In CP2K 2026.2, with PBE, the distance to the site's neighbours, change in volume per atom and maximum gap near the Fermi level were calculated for 12 point defects in crystals that contain phosphorus, and the table reports the results.

```
crystal      crystal structure                                           defect  mean distance to neighbours (Å)  change in volume (%)  max. gap near the Fermi level (eV)
Al3Ga2As3P2                 Cm                                         11.1% Si                             2.40                 -0.28                               1.356
AlInP2                    P3m1                                         11.1% Zn                             2.43                 -0.24                               1.354
Al2Ga2InP5                Imm2                                           25% Si                             2.32                 -0.88                               1.103
Ga5AsP4                   Imm2                                           10% Si                             2.31                 -0.31                               1.008
Al4AsP3                  P-4m2  25% Ge, +1.5% biaxial strain in the (001) plane                             2.46                  0.59                               0.928
CuP2                    P2_1/c                       Ag-doped, cell of 24 atoms                             2.54                  2.33                               0.869
AlP                   wurtzite                                           25% Sn                             2.67                  9.31                               0.796
Al3As2P                   P3m1                       Ge-doped, cell of 24 atoms                             2.51                  0.56                               0.722
AlIn2AsP2                I-4m2                       Si-doped, cell of 30 atoms                             2.58                 -0.21                               0.631
Al2AsP                    P3m1                        N-doped, cell of 48 atoms                             2.07                 -2.51                               0.583
Al2GaInP4                   Pm                                         12.5% Ge                             2.50                  1.86                               0.560
AlGa2InP4                P-4m2                        O-doped, cell of 32 atoms                             2.28                 -1.62                               0.373
```

The maximum gap near the Fermi level gives no clear indication of the distance to the site's neighbours here. Among these crystals, Al3Ga2As3P2 with 11.1% Si has the largest maximum gap near the Fermi level, at 1.356 eV, while O-doped AlGa2InP4 has the smallest, at 0.373 eV.